Table of band gap, electron affinity, maximum atomic spin moment and mean nearest-neighbour distance for films that contain gadolinium

The band gap, electron affinity, maximum atomic spin moment and mean nearest-neighbour distance shown for these 8 films that contain gadolinium come from PBEsol calculations run in the unnamed plane-wave code.

```
crystal	crystal structure	film	band gap (eV)	electron affinity (eV)	max. spin moment of an atom (μB)	mean nearest-neighbour distance (Å)
Gd2SO2(0001)	–	12 Å, S at the surface	1.661	5.6	6.9	2.44
Gd2SeO2(0001)	–	12 Å, Se at the surface	0.732	5.5	6.8	2.46
GdGaO3(001)	C2/m	5.8 Å	1.857	4.9	6.7	1.91
LiGdSe2(11-20)	R-3m	4.1 Å	1.697	3.7	6.9	2.55
Gd2O3(0001)	P-3m1	5.8 Å	2.918	2.9	6.8	2.30
GdScO3(001)	Pnma	8.2 Å	2.929	2.8	6.8	2.09
GdNbO4(101)	I4_1/a	9.4 Å	2.884	2.5	6.9	1.94
LaGdO3(11-20)	–	7 Å, La at the surface	2.523	1.1	6.8	2.26
```

At 5.6 eV, the electron affinity of Gd2SO2(0001) is the largest in the table. That of LaGdO3(11-20), at 1.1 eV, is the smallest. As a rule, the electron affinity is smaller where the band gap is larger, with some exceptions. Gd2O3(0001) has a larger band gap than LaGdO3(11-20) (2.918 eV against 2.523 eV). Its electron affinity, at 2.9 eV, is nevertheless larger than the 1.1 eV of LaGdO3(11-20).